## Maximum atomic spin moments across crystals of three elements

Take 10 crystals of three elements. Their maximum atomic spin moments, as listed below, were obtained from WC calculations in FLEUR MaX-R8.1. The geometries were fixed in advance. They had been relaxed with PBEsol. The mean atomic mass needs no calculation of this kind. You can read it off the formula.

| crystal | max. spin moment of an atom (μB) | mean atomic mass (u) |
|---|---|---|
| LiGdAg2 (P4/mmm) | 7.085 | 95.0 |
| Co2NiPt (C2/m) | 1.784 | 92.9 |
| Mn3Co3Sn2 (P-4m2) | 2.928 | 72.4 |
| MnZn4Ni3 (P4/mmm) | 2.817 | 61.6 |
| MnGaNi2 (Heusler) | 3.197 | 60.5 |
| Mn5FeGe2 (Amm2) | 1.550 | 59.5 |
| Fe2CoNi2 (P4/n) | 2.597 | 57.6 |
| Fe3Co2Ni (P-3m1) | 2.714 | 57.3 |
| AlCo2Cu2 (Imm2) | 1.510 | 54.4 |
| NbV3O8 (Cmmm) | 1.150 | 31.1 |

Now compare the maximum atomic spin moment with the mean atomic mass. Crystals whose maximum atomic spin moment is larger mostly have a higher mean atomic mass too. This is a tendency, not a strict rule. Not every pair follows this. For MnGaNi2, the maximum atomic spin moment is 3.197 μB, above the 1.784 μB of Co2NiPt. But the mean atomic mass of MnGaNi2 is 60.5 u, which is lower than the 92.9 u of Co2NiPt. LiGdAg2 has the largest maximum atomic spin moment here, 7.085 μB. NbV3O8 has the smallest, 1.150 μB.